Calculations with PBEsol in VASP give the outward shift of the neighbours and defect formation energy of 18 arsenic vacancies in crystals that contain arsenic, collected in the table below.

| crystal | crystal structure | defect | mean outward shift of neighbours (Å) | defect formation energy (eV) |
|---|---|---|---|---|
| TaSiAs | P4/nmm | As vacancy, +1% biaxial strain in the (001) plane, cell of 23 atoms | -0.01 | 2.85 |
| GaAlAs2 | Cm | As vacancy (site 6 of 8), cell of 31 atoms | -0.19 | 3.35 |
| Al3SbAs2 | I-4m2 | As vacancy, cell of 29 atoms | -0.31 | 3.84 |
| In3Sb2As | I-4m2 | As vacancy, cell of 29 atoms | -0.28 | 2.38 |
| Mg2AsBr | R3m | As vacancy, cell of 27 atoms | -0.11 | 2.18 |
| Mn2Cu2SbAs | P4mm | As vacancy, cell of 23 atoms | -0.27 | 1.03 |
| AlGaAsN | P3m1 | As vacancy (next to 3 Al and 1 Ga), cell of 31 atoms | -0.16 | 1.26 |
| Ga3B4As7 | R3m | As vacancy (site 5 of 7), cell of 41 atoms | -0.37 | 1.18 |
| CaAlAs | P3m1 | As vacancy, cell of 26 atoms | -0.52 | 2.30 |
| TiAs | P6_3/mmc | As vacancy (site 2 of 2), cell of 31 atoms | 0.10 | 3.64 |
| B6As | R-3m | As vacancy, cell of 55 atoms | 0.01 | 5.77 |
| ScAsO4 | I4_1/amd | As vacancy, cell of 35 atoms | -0.48 | 7.83 |
| In3SbAsP | Pm | As vacancy (site 2 of 2), cell of 23 atoms | -0.29 | 2.03 |
| YSc3AlInAs6 | Pmm2 | As vacancy (site 3 of 6), cell of 23 atoms | -0.22 | 1.82 |
| Al3InAs3N | Cm | As vacancy (site 1 of 2), cell of 31 atoms | 0.10 | 2.22 |
| B2SbAs | R3m | As vacancy, cell of 27 atoms | 0.19 | 5.64 |
| Al2Ga5As7 | R3m | As vacancy (site 2 of 7), cell of 41 atoms | -0.32 | 3.09 |
| In3AsP2 | I-4m2 | As vacancy, cell of 29 atoms | -0.36 | 2.27 |

The As vacancy in B2SbAs tops the list for outward shift of the neighbours with 0.19 Å, while the As vacancy in CaAlAs comes last with -0.52 Å. Whatever connection there may be between outward shift of the neighbours and defect formation energy, it does not show up in these numbers. In these figures, the defects carry no charge, and atoms are exchanged with the pure elements.